# Crystals that contain silicon: densities of states near the Fermi level

Using GPAW at the PW91 level, we have calculated the densities of states near the Fermi level of 14 crystals that contain silicon, and the table below sets them side by side. The crystal structures used here had been relaxed beforehand with PBEsol. The mean atomic mass in the table is not a result of the calculations but follows directly from the formula.

```
crystal,DOS within 0.2 eV of the Fermi level (states/eV per atom),mean atomic mass (u)
MoSi2 (I4/mmm),0.085,50.7
Si5Pb3 (Amm2),0.227,95.3
PdSi (Pnma),0.239,67.3
NiPtSiGe (Pm),0.280,88.6
Pt2Si3 (P6_3/mmc),0.292,94.9
Ni2Pt2Si3Ge (Pm),0.315,83.1
ZrIr3Si3Ge (Pm),0.317,103.1
CoSi2 (fluorite),0.339,38.4
CoNiRuSi6 (I4mm),0.349,43.0
Ti3NiSi4 (Pm),0.488,39.3
ZrPtSiGe (Pm),0.507,96.8
ZrPdSiGe (Pm),0.517,74.6
ZrNiSiGe (Pm),0.550,62.7
CaHfNi4Si4 (C2/m),0.608,56.6
```

The mean atomic mass does not appear to follow the density of states near the Fermi level in any clear way across this table. The density of states near the Fermi level ranges from 0.085 states/eV per atom for MoSi2 up to 0.608 states/eV per atom for CaHfNi4Si4. Among the crystals, 4 contain zirconium. Their density of states near the Fermi level averages 0.473 states/eV per atom, and that of the others averages 0.322 states/eV per atom.